Elastic constant C11, longitudinal speed of sound and estimated Vickers hardness for crystals that contain gallium

Using UPET with PET-MAD-S 1.6+D3(BJ), we calculated the elastic constant C11, longitudinal speed of sound and estimated Vickers hardness of 13 crystals that contain gallium, and the results are collected in the table.

| crystal | C11 (GPa) | longitudinal speed of sound (km/s) | estimated Vickers hardness (GPa) |
|---|---|---|---|
| GaInSb2 (P-4m2) | 81.70 | 3.7 | 3.6 |
| Ga7InSb8 (P3m1) | 91.96 | 4.0 | 4.3 |
| GaSb (wurtzite) | 97.40 | 4.1 | 4.7 |
| GaIn5P6 (P-4m2) | 120.36 | 4.9 | 5.0 |
| GaInP2 (P-4m2) | 134.66 | 5.3 | 6.0 |
| Ga5SbAs2P2 (R3m) | 125.69 | 4.9 | 6.1 |
| GaAs (wurtzite) | 126.12 | 4.8 | 6.2 |
| Ga3As2P (P3m1) | 136.83 | 5.1 | 6.6 |
| AlGaInN3 (P3m1) | 319.04 | 7.2 | 13.2 |
| Al3GaIn2N6 (P31m) | 320.63 | 7.6 | 14.2 |
| GaBPN (P3m1) | 347.17 | 8.4 | 17.1 |
| Al2GaBN4 (I-42m) | 355.59 | 10.0 | 22.9 |
| GaBN2 (P-4m2) | 554.43 | 9.8 | 27.1 |

GaBN2 has the highest elastic constant C11 in the table, at 554.43 GPa, and GaInSb2 the lowest, at 81.70 GPa. Across the table, elastic constant C11 mostly increases along with estimated Vickers hardness, so a higher estimated Vickers hardness tends to mean a higher elastic constant C11. Ga5SbAs2P2 and GaInP2 run against this tendency: Ga5SbAs2P2 has the higher estimated Vickers hardness of the two (6.1 GPa against 6.0 GPa), yet its elastic constant C11 is lower (125.69 GPa against 134.66 GPa). Splitting the table, the 5 crystals that contain nitrogen average 379.37 GPa in elastic constant C11, while the others average 114.34 GPa. Not all of these crystals need be makeable, and calculations of this kind do not decide that. Some exist only on paper.